Computed shear modulus, longitudinal speed of sound and mean nearest-neighbour distance for crystals of space group Cmmm

For 11 crystals of space group Cmmm, the shear modulus, longitudinal speed of sound and mean nearest-neighbour distance were calculated with SevenNet-l3i5 using SevenNet. The results are tabulated below.

```
crystal	shear modulus (GPa)	longitudinal speed of sound (km/s)	mean nearest-neighbour distance (Å)
MgZnSe2	11.8	3.97	2.512
CoAg	33.5	4.40	2.575
TaMo	49.5	4.67	2.764
Hf2AlB2	91.3	5.55	2.242
ZrTa2NbN4	64.2	5.92	2.227
Ba3Nb2SnO9	74.9	6.11	2.253
Ba3Zr2HfO9	91.5	6.40	2.285
WMoSi4	99.2	6.59	2.604
Sc2GaInN4	104.4	7.38	2.223
ZrGeO4	98.5	7.83	1.962
SnSiO4	122.0	8.11	1.849
```

The mean nearest-neighbour distance was largest for TaMo (2.764 Å) and smallest for SnSiO4 (1.849 Å). Crystals with a larger mean nearest-neighbour distance mostly had a lower longitudinal speed of sound. WMoSi4 and Hf2AlB2 were one exception. Although WMoSi4 had the larger mean nearest-neighbour distance (2.604 Å, against 2.242 Å for Hf2AlB2), its longitudinal speed of sound of 6.59 km/s was higher than the 5.55 km/s of Hf2AlB2. The mean nearest-neighbour distance of Hf2AlB2 (2.242 Å) was close to that of Sc2GaInN4 (2.223 Å). Their longitudinal speed of sound still differed clearly, at 5.55 km/s against 7.38 km/s.

Whether every one of these crystals can actually be made was not settled by the calculations, and some are known only on paper.